### Crystals that contain tantalum, computed volume per atom and transverse speed of sound

The table lists volume per atom and transverse speed of sound for 7 crystals that contain tantalum, calculated with PET-OMAD-S in UPET 0.3.1. Mean atomic mass is not a calculated result. It follows from the formula.

| crystal | structure | volume per atom (Å³) | mean atomic mass (u) | transverse speed of sound (km/s) |
|---|---|---|---|---|
| Cs3TaO8 | I-42m | 18.45 | 59.0 | 1.4 |
| TaMo3N4 | P2/m | 10.00 | 65.6 | 4.3 |
| Ta3Nb2N5 | Amm2 | 10.65 | 79.9 | 4.0 |
| HfTaVC2 | R3m | 12.25 | 86.9 | 3.3 |
| Ta2Mo | CdI2 type | 16.81 | 152.6 | 2.0 |
| TaNb3Bi4 | Pmm2 | 22.43 | 161.9 | 1.9 |
| Ta10NbV | C2/m | 17.32 | 162.8 | 1.3 |

Transverse speed of sound is highest for TaMo3N4, at 4.3 km/s, and lowest for Ta10NbV, at 1.3 km/s. The table shows transverse speed of sound falling as volume per atom rises. Crystals with a larger volume per atom mostly have a lower transverse speed of sound. An exception: TaNb3Bi4 has a larger volume per atom than Ta10NbV (22.43 Å³, 17.32 Å³), while its transverse speed of sound of 1.9 km/s is higher than the 1.3 km/s of Ta10NbV.